# Point defects in crystals that contain zinc: density of states near the Fermi level, outward shift of the neighbours and maximum shift of a host atom

The table lists the density of states near the Fermi level, outward shift of the neighbours and maximum shift of a host atom of 9 point defects in crystals that contain zinc, as calculated with PBEsol in VASP.

```
crystal	crystal structure	defect	DOS within 0.4 eV of the Fermi level (states/eV per atom)	mean outward shift of neighbours (Å)	max. shift of a host atom (Å)
ZnNi2Cu	Heusler	Ni-on-Cu antisite, cell of 32 atoms	0.59	-0.011	0.01
ZnPd6Pb	P4/mmm	Pd-on-Pb antisite, cell of 32 atoms	0.89	-0.049	0.06
ZnAl6Pd	Pmmm	Pd-on-Al antisite (site 3 of 3), cell of 32 atoms	0.37	-0.027	0.06
ZnAg6Sn	Pmm2	Sn-on-Zn antisite, cell of 32 atoms	0.28	0.059	0.07
LuZnCuAs2	P3m1	Zn vacancy, cell of 29 atoms	0.20	-0.124	0.14
CaZn2Sb2	P-3m1	Zn vacancy, cell of 29 atoms	0.20	-0.117	0.17
LiZn	CsCl type	Li vacancy, cell of 31 atoms	0.31	-0.218	0.22
ZrZn4As2P2	P4/mmm	As vacancy (4-fold site), cell of 35 atoms	0.26	0.206	0.32
Zn4HgAs3	P4/mmm	As-on-Hg antisite, cell of 32 atoms	0.24	-0.346	0.61
```

Where the maximum shift of a host atom is larger, the density of states near the Fermi level is usually lower. The As vacancy in ZrZn4As2P2 does not follow this tendency. Compared with the Zn vacancy in LuZnCuAs2, it has the larger maximum shift of a host atom (0.32 Å against 0.14 Å), but the higher density of states near the Fermi level (0.26 states/eV per atom against 0.20 states/eV per atom). Averaged over the 3 crystals that contain arsenic, the density of states near the Fermi level is 0.23 states/eV per atom. Over the other crystals it is 0.44 states/eV per atom.